## A table of electron affinity, ionisation energy and band gap for films with (11-20) faces

We calculated the electron affinity, ionisation energy and band gap of 7 films with (11-20) faces with revPBE+D3(BJ), using SIESTA. The results are shown in the table below. These calculations did not relax the structures themselves. The structures had already been relaxed with PBEsol.

| crystal | crystal structure | film | electron affinity (eV) | ionisation energy (eV) | band gap (eV) |
|---|---|---|---|---|---|
| AlB2N3(11-20) | P3m1 | 8.2 Å | 2.875 | 5.12 | 2.25 |
| Li2Ag2BrCl3(11-20) | R3m | 7.6 Å | 3.023 | 5.96 | 2.93 |
| LaGaO3(11-20) | R-3c | 5.5 Å | 2.519 | 5.65 | 3.13 |
| GaAlSb2(11-20) | R3m | 4.3 Å | 3.400 | 4.72 | 1.32 |
| Al3In2As2P3(11-20) | R3m | 8.1 Å | 3.897 | 5.26 | 1.37 |
| MgZn3CdS5(11-20) | R3m | 5.8 Å | 2.924 | 5.84 | 2.92 |
| MgGeN2(11-20) | P3m1 | 9.6 Å | 3.526 | 4.43 | 0.90 |

There is a tendency in the table: where the band gap is larger, the ionisation energy is usually higher as well. It is a tendency, not a strict law, so some crystals may not follow it. AlB2N3(11-20) does not follow this pattern. Its band gap of 2.25 eV is larger than the 1.37 eV of Al3In2As2P3(11-20), yet its ionisation energy, 5.12 eV, is lower than that of Al3In2As2P3(11-20) (5.26 eV). Of all the crystals in the table, Li2Ag2BrCl3(11-20) has the highest ionisation energy, at 5.96 eV, and MgGeN2(11-20) has the lowest ionisation energy, at 4.43 eV.